Computed minimum optical phonon frequency, density and maximum zone-centre phonon frequency without LO shift for crystals of space group P6_3/mmc that contain bismuth

For 6 crystals of space group P6_3/mmc that contain bismuth, I ran PET-OMat-S calculations in UPET and collected the minimum optical phonon frequency, density and maximum zone-centre phonon frequency without LO shift in the table below.

\begin{tabular}{lrrr}
\hline
crystal & min. optical phonon at Γ (cm⁻¹) & density (g/cm³) & max. phonon at Γ, no LO shift (cm⁻¹) \\
\hline
Pt2Bi3 & 30 & 13.23 & 119.4 \\
ZrBi & 63 & 9.19 & 177.6 \\
BaAgBi & 21 & 7.32 & 114.9 \\
AlBiO3 & 55 & 7.17 & 802.1 \\
Sc2BiP & 50 & 6.07 & 321.0 \\
Li3Bi & 37 & 4.49 & 389.0 \\
\hline
\end{tabular}

There is a tendency for the maximum zone-centre phonon frequency without LO shift to be lower where the density is higher. An exception to this is Pt2Bi3 compared with BaAgBi. Its density is higher (13.23 g/cm³ against 7.32 g/cm³), and still its maximum zone-centre phonon frequency without LO shift (119.4 cm⁻¹) is higher than that of BaAgBi (114.9 cm⁻¹).